### Computed formation energy and band gap across crystals that contain oxygen

Using VASP 6.6.1 and PBE, we calculated the formation energy and band gap of 11 crystals that contain oxygen, and the table that follows lists them for each crystal.

```json
[
  {"crystal": "ZrHfTa2O8 (P-4m2)", "formation energy (eV/atom)": -2.8678, "band gap (eV)": 0.000},
  {"crystal": "NbCuWO6 (R3)", "formation energy (eV/atom)": -2.0093, "band gap (eV)": 0.694},
  {"crystal": "BaSrBi4O12 (P2/m)", "formation energy (eV/atom)": -1.3792, "band gap (eV)": 1.201},
  {"crystal": "SrNbAsO6 (P312)", "formation energy (eV/atom)": -2.2890, "band gap (eV)": 2.270},
  {"crystal": "ZrTiS2O2 (Cmmm)", "formation energy (eV/atom)": -2.0797, "band gap (eV)": 0.000},
  {"crystal": "AlGaAu2O4 (P-3m1)", "formation energy (eV/atom)": -1.5173, "band gap (eV)": 0.148},
  {"crystal": "MgTi2O5 (Pmmn)", "formation energy (eV/atom)": -2.8844, "band gap (eV)": 3.075},
  {"crystal": "ZrTi2RuO8 (Immm)", "formation energy (eV/atom)": -2.5651, "band gap (eV)": 0.000},
  {"crystal": "Sr2CuWO6 (I4/m)", "formation energy (eV/atom)": -2.2556, "band gap (eV)": 0.000},
  {"crystal": "In2SiGeO7 (Pm)", "formation energy (eV/atom)": -1.8519, "band gap (eV)": 1.644},
  {"crystal": "ZrHfGeO6 (P3m1)", "formation energy (eV/atom)": -2.5820, "band gap (eV)": 2.050}
]
```

Knowing the band gap of a crystal here tells you little about its formation energy, since the two show no clear connection.

The band gaps from PBE are usually smaller than measured band gaps.